# Computed bulk modulus and density of crystals that contain silicon

Calculations with PET-MAD-S 1.6 in UPET supply the bulk modulus and density of 10 crystals that contain silicon, and the table collects the results.

```
crystal	bulk modulus (GPa)	density (g/cm³)
HfNbSi4 (Amm2)	142	6.885
WMoSi2Ge2 (P4mm)	183	9.413
Sr6SiSN2 (P4/mmm)	52	3.876
SiSn (P-3m1)	55	4.519
Zr2TiWSi8 (C222)	140	5.898
Zr3HfSi8 (P-1)	125	5.651
Si2Sn (Imma)	68	3.938
HfTi2WSi4 (Pm)	164	7.902
Si5Ge2Sn5 (Pmm2)	60	4.608
TaNbW6Si6Ge2 (Fmm2)	194	11.680
```

The table suggests that the density follows the bulk modulus in the same direction, so that a higher bulk modulus generally goes along with a higher density. Compare Si2Sn with SiSn: Si2Sn has the higher bulk modulus, 68 GPa against 55 GPa, while its density of 3.938 g/cm³ is lower than the 4.519 g/cm³ of SiSn. Of all the crystals in the table, TaNbW6Si6Ge2 has the highest bulk modulus, at 194 GPa, whereas Sr6SiSN2 has the lowest bulk modulus, at 52 GPa.